The 8 crystals of space group Pmc2_1 in the table below are compared by their formation energy, Young's modulus, volume per atom and minimum optical phonon frequency, which were computed with SevenNet 0.13.0 at the SevenNet-l3i5 level.

\begin{tabular}{lrrrr}
\hline
crystal & formation energy (eV/atom) & Young's modulus (GPa) & volume per atom (Å³) & min. optical phonon at Γ (cm⁻¹) \\
\hline
ZnCuSe2 & -0.369 & 37.8 & 22.1 & 47.41 \\
NiPdSn2 & -0.364 & 48.0 & 18.5 & 54.29 \\
CoPtGe2 & -0.363 & 104.2 & 14.9 & 55.78 \\
NaInSnO4 & -1.644 & 120.3 & 13.1 & 64.80 \\
AlGaPN & -0.540 & 89.7 & 15.2 & 81.74 \\
YVSi2 & -0.427 & 110.8 & 17.9 & 98.96 \\
Ti2GaSi & -0.604 & 172.8 & 15.9 & 116.38 \\
CoNiSiGe & -0.417 & 121.1 & 12.7 & 126.97 \\
\hline
\end{tabular}

Crystals with a higher Young's modulus tend to have a higher minimum optical phonon frequency as well, although this is a general tendency and not a strict rule. An example that breaks the trend is CoPtGe2, whose Young's modulus of 104.2 GPa is higher than the 89.7 GPa of AlGaPN, but whose minimum optical phonon frequency of 55.78 cm⁻¹ is lower than the 81.74 cm⁻¹ of AlGaPN. The 3 crystals that contain silicon have a mean minimum optical phonon frequency of 114.10 cm⁻¹, compared with 60.80 cm⁻¹ for the rest.